**Computed effective hole mass and mean nearest-neighbour distance for crystals that contain tellurium**

Using VASP with PBE+D3(BJ), we computed the effective hole mass and mean nearest-neighbour distance of 10 crystals that contain tellurium, and the table reports the results.

\begin{tabular}{lrr}
\hline
crystal & hole mass (mₑ) & mean nearest-neighbour distance (Å) \\
\hline
Ga3TeSe2 (Cm) & 0.18 & 2.4886 \\
W3MoTe2Se6 (Pmm2) & 0.99 & 2.5655 \\
Zn4Te2SeS (P3m1) & 0.23 & 2.4565 \\
TeF4 (P2\_12\_12\_1) & 0.69 & 1.9614 \\
MoTeSe (P6\_3mc) & 1.08 & 2.5963 \\
Y2Bi2Te3Se3 (Cm) & 0.38 & 2.9234 \\
Ga4TeSeS2 (R3m) & 0.26 & 2.4436 \\
Sc4SbAs3Te4Se8 (R3m) & 0.16 & 2.7184 \\
Mo2TeSe2S (P-3m1) & 2.13 & 2.5221 \\
Al8Te2Se5S (Pm) & 0.41 & 2.4595 \\
\hline
\end{tabular}

Within this table, the mean nearest-neighbour distance and the effective hole mass show no clear relation.